Table of degree of spin polarisation near the Fermi level and maximum atomic spin moment for crystals of space group I4/mmm

The table below lists the degree of spin polarisation near the Fermi level and maximum atomic spin moment of 9 crystals of space group I4/mmm, all calculated with r2SCAN in the unnamed plane-wave code. Prior to computing the properties, each structure was relaxed with PBEsol.

```
crystal,degree of spin polarisation (%),max. spin moment of an atom (μB)
KFe2As2,17,1.39
BaCo2As2,31,0.57
SmMn2Si2,37,5.37
ThCo2Si2,22,0.71
MnGaNi2,2,3.50
EuFe2As2,4,6.73
Co2NiMo2,37,1.52
Nb4CrN5,7,2.44
Fe4Pt,63,3.08
```

Among these crystals, EuFe2As2 has the largest maximum atomic spin moment, 6.73 μB, and BaCo2As2 the smallest maximum atomic spin moment, 0.57 μB. No clear relation between the maximum atomic spin moment and the degree of spin polarisation near the Fermi level is apparent in this table. Splitting the table into the 3 crystals that contain cobalt and the rest gives mean values of maximum atomic spin moment of 0.93 μB and 3.75 μB, respectively.